**Crystals of space group I-42d compared by lattice parameter a and lattice thermal conductivity at 300 K**

We calculated the lattice parameter a and lattice thermal conductivity at 300 K of 9 crystals of space group I-42d with PET-OMat-S, using UPET, and collect the values below.

```
crystal  a (Å)  lattice thermal conductivity at 300 K (W/(m K))
InCuTe2   6.29                                             6.04
CdGeP2    5.81                                            12.29
Cd2SeS    6.07                                            10.18
SiO2      5.04                                            12.96
CdPbP2    6.07                                            12.86
ZnGeN2    4.60                                            46.74
LiPN2     4.57                                            34.00
GaInN2    4.82                                            53.97
Zn2SeS    5.59                                            14.63
```

The lattice thermal conductivity at 300 K and the lattice parameter a tend to move in opposite directions. Where the lattice thermal conductivity at 300 K is higher, the lattice parameter a is mostly smaller. Compare GaInN2 and LiPN2: the lattice thermal conductivity at 300 K is 53.97 W/(m K) for GaInN2 and 34.00 W/(m K) for LiPN2, while the lattice parameter a is 4.82 Å and 4.57 Å. Against the tendency, the lattice parameter a of GaInN2 is larger. SiO2 and CdPbP2 nearly match in lattice thermal conductivity at 300 K (12.96 W/(m K) and 12.86 W/(m K)). In lattice parameter a they are clearly apart, with 5.04 Å for SiO2 and 6.07 Å for CdPbP2. Averaged over the 3 crystals that contain nitrogen, the lattice thermal conductivity at 300 K is 44.90 W/(m K). The remaining crystals average 11.49 W/(m K). At the top of the lattice thermal conductivity at 300 K range stands GaInN2 with 53.97 W/(m K). At the bottom stands InCuTe2 with 6.04 W/(m K).